Crystals of four elements: calculated densities of states near the Fermi level

The table below lists the densities of states near the Fermi level of 11 crystals of four elements, as calculated with PBE+D4 in CP2K. The geometries entering the workflow had already been relaxed using PBE+D3(BJ), not the method of the property calculations. Unlike the other columns, the mean atomic mass comes from the formula of each crystal rather than from the calculations.

| crystal | structure | DOS within 0.2 eV of the Fermi level (states/eV per atom) | mean atomic mass (u) |
|---|---|---|---|
| Al2In2Te3Se3 | Pm | 0.1 | 90.3 |
| AlCuAsI | R3m | 0.4 | 73.1 |
| GaAgSeS | P3m1 | 0.6 | 72.2 |
| GaAuSeS | R3m | 0.2 | 94.4 |
| La2C2IBr | Cm | 0.3 | 84.8 |
| GaCuSeS | P3m1 | 0.5 | 61.1 |
| Ga2Ag2Se3S | P3m1 | 0.4 | 78.0 |
| AuSbSeS | R3m | 0.7 | 107.4 |
| AuBiSeS | R3m | 0.3 | 129.2 |
| Ga2Hg2Se3S | P3m1 | 0.6 | 101.2 |
| AlAuSeS | R3m | 0.1 | 83.7 |

If the crystals that contain aluminium are taken separately, their 3 values of density of states near the Fermi level average 0.2 states/eV per atom, whereas the others average 0.5 states/eV per atom. Sorting the table by mean atomic mass does not bring the density of states near the Fermi level into any recognisable order.